**Calculated densities of states near the Fermi level, crystals that contain iridium**

The following table holds densities of states near the Fermi level of 13 crystals that contain iridium, as computed with PBE in FLEUR. Before these calculations, another method, PBEsol, relaxes the crystal structures. The column of mean atomic mass comes from the chemical formula alone.

| crystal | structure | mean atomic mass (u) | DOS within 0.2 eV of the Fermi level (states/eV per atom) |
|---|---|---|---|
| CoNi2IrSi4 | Pm | 60.11 | 0.347 |
| KLaIrO4 | I4mm | 62.03 | 0.522 |
| Al3NiRhIr | P3m1 | 72.46 | 0.535 |
| Al4NiCuIr2 | Cmmm | 76.83 | 0.301 |
| Nb2Co5Ir | Amm2 | 84.09 | 0.863 |
| Cu4AgIr | Pm | 92.38 | 0.550 |
| TiCo3Ir3Mo | P-4m2 | 112.16 | 0.656 |
| Nb3Ir | Pm-3n | 117.73 | 0.684 |
| PdIrGe | P6_3/mmc | 123.76 | 0.540 |
| IrMo | WC type | 144.09 | 0.763 |
| InIr | CsCl type | 153.52 | 0.591 |
| InPt2Ir | P4/mmm | 174.30 | 0.714 |
| PtIr | CsCl type | 193.65 | 1.482 |

We see a general tendency for a higher density of states near the Fermi level to go with a higher mean atomic mass. Nb2Co5Ir and InIr do not fit the tendency. With the higher density of states near the Fermi level (0.863 states/eV per atom against 0.591 states/eV per atom), Nb2Co5Ir still has the lower mean atomic mass (84.09 u against 153.52 u). Averaged over the 3 crystals that contain nickel, the density of states near the Fermi level is 0.394 states/eV per atom, against 0.737 states/eV per atom for the rest. Among these crystals, PtIr shows the highest density of states near the Fermi level (1.482 states/eV per atom), while Al4NiCuIr2 shows the lowest (0.301 states/eV per atom).